The following table covers 11 crystals of space group I4/m. Their minimum direct gaps are not measured values but results of r2SCAN calculations that I carried out with the unnamed plane-wave code. All structures had first been relaxed using PBEsol. The mean atomic mass follows directly from the formula and does not depend on the calculations.

| crystal | mean atomic mass (u) | minimum direct gap (eV) |
|---|---|---|
| TiO2 | 27 | 2.73 |
| ZrO2 | 41 | 4.83 |
| Sr2HfTiO6 | 50 | 3.27 |
| SnO2 | 50 | 1.44 |
| Sr2ZrHfO6 | 54 | 4.53 |
| Sr2HfSnO6 | 57 | 5.04 |
| Sr2PtTeO6 | 59 | 0.17 |
| Ba2ZrPbO6 | 67 | 2.70 |
| Ba2SnPbO6 | 70 | 0.84 |
| HfO2 | 70 | 5.06 |
| Ba2HfPbO6 | 76 | 2.78 |

I find no clear connection between the mean atomic mass and the minimum direct gap of these crystals. Of the crystals in the table, 5 contain hafnium. Their mean minimum direct gap is 4.14 eV, compared with 2.12 eV for the remaining ones.